Data set of crystals of three elements with shear modulus and maximum zone-centre phonon frequency without LO shift

Listed below are the shear modulus and maximum zone-centre phonon frequency without LO shift of 16 crystals of three elements, as calculated with PET-MAD-S 1.6 in UPET. No calculation is needed for the mean atomic mass, which follows from the formula alone.

| crystal | structure | mean atomic mass (u) | shear modulus (GPa) | max. phonon at Γ, no LO shift (cm⁻¹) |
|---|---|---|---|---|
| TiMoSe4 | Imma | 77 | 45 | 306.9 |
| Ge5SnN8 | F-43m | 42 | 141 | 927.3 |
| HfTa4C5 | C2/m | 96 | 144 | 629.3 |
| LiAgCl2 | P4/mmm | 46 | 13 | 207.4 |
| Tl4Br3Cl | Cmmm | 137 | 8 | 107.9 |
| ZrTiH2 | Pm | 35 | 45 | 1538.3 |
| Ge2Pb9C | P3m1 | 169 | 10 | 445.4 |
| NbWC | R3m | 96 | 81 | 626.4 |
| Nb4CN2 | I4/mmm | 59 | 101 | 603.8 |
| Si3Ge4Pb | Pm | 73 | 36 | 440.9 |
| Si5GePb2 | Cm | 78 | 34 | 442.9 |
| ScZnAu | P6_3/mmc | 102 | 36 | 259.1 |
| InAuSn2 | P4/mmm | 137 | 9 | 128.1 |
| Ga6SbAs5 | P31m | 76 | 39 | 263.5 |
| InCu4Sn | F-43m | 81 | 30 | 270.5 |
| HfMoO5 | Cm | 51 | 39 | 898.9 |

At the top end of the shear modulus range stands HfTa4C5 with 144 GPa. The bottom end is Tl4Br3Cl with 8 GPa. Across the table, a higher shear modulus is mostly found in crystals whose maximum zone-centre phonon frequency without LO shift is higher. Against this tendency, Ge2Pb9C has a higher maximum zone-centre phonon frequency without LO shift than Ga6SbAs5 (445.4 cm⁻¹ against 263.5 cm⁻¹) but a lower shear modulus (10 GPa against 39 GPa). With maximum zone-centre phonon frequency without LO shift values of 629.3 cm⁻¹ and 626.4 cm⁻¹, HfTa4C5 and NbWC are almost alike in this respect. Their shear modulus, however, differs clearly, at 144 GPa and 81 GPa. The 4 crystals that contain carbon have a mean shear modulus of 84 GPa. For the others, the mean is 40 GPa.